## Crystals that contain aluminium: density and mean nearest-neighbour distance

This table holds calculated values of density and mean nearest-neighbour distance for 14 crystals that contain aluminium. The calculations used PET-MAD-S 1.6 and were run in UPET. The mean atomic mass is not a result of the calculations. It follows directly from the formula.

<table>
<tr><th>crystal</th><th>density (g/cm³)</th><th>mean atomic mass (u)</th><th>mean nearest-neighbour distance (Å)</th></tr>
<tr><td>Y2Al5In (I4/mmm)</td><td>4.43</td><td>53</td><td>3.043</td></tr>
<tr><td>BaAl4 (I4/mmm)</td><td>3.45</td><td>49</td><td>2.867</td></tr>
<tr><td>AlAg (P-6m2)</td><td>6.72</td><td>67</td><td>2.795</td></tr>
<tr><td>AlW2Mo3 (Pm)</td><td>12.05</td><td>114</td><td>2.702</td></tr>
<tr><td>LaAl6 (Pm-3m)</td><td>2.25</td><td>43</td><td>2.690</td></tr>
<tr><td>AlGa2Sb3 (Imm2)</td><td>5.05</td><td>89</td><td>2.662</td></tr>
<tr><td>AlInAsP (P-4m2)</td><td>4.24</td><td>62</td><td>2.477</td></tr>
<tr><td>AlGaIn4P6 (Pm)</td><td>4.31</td><td>62</td><td>2.446</td></tr>
<tr><td>YAlN2 (P4/mmm)</td><td>4.96</td><td>36</td><td>2.288</td></tr>
<tr><td>Sc2AlIn3N6 (Amm2)</td><td>6.56</td><td>45</td><td>2.170</td></tr>
<tr><td>ZrAl4C4 (P-3m1)</td><td>3.85</td><td>27</td><td>2.043</td></tr>
<tr><td>Al9GaIn2N12 (P31m)</td><td>4.34</td><td>30</td><td>1.910</td></tr>
<tr><td>TaAlO4 (P2/c)</td><td>7.49</td><td>45</td><td>1.899</td></tr>
<tr><td>Al4GaN5 (R3m)</td><td>3.87</td><td>25</td><td>1.895</td></tr>
</table>

Crystals with a larger mean nearest-neighbour distance mostly have a higher mean atomic mass as well. An exception appears between Y2Al5In (mean nearest-neighbour distance 3.043 Å, mean atomic mass 53 u) and AlGa2Sb3 (mean nearest-neighbour distance 2.662 Å, mean atomic mass 89 u). The mean nearest-neighbour distance is larger for Y2Al5In, but its mean atomic mass is lower. Of all entries, Y2Al5In has the largest mean nearest-neighbour distance, 3.043 Å, and Al4GaN5 the smallest, 1.895 Å. These results say nothing about whether every crystal here can be made. Some of them exist only on paper.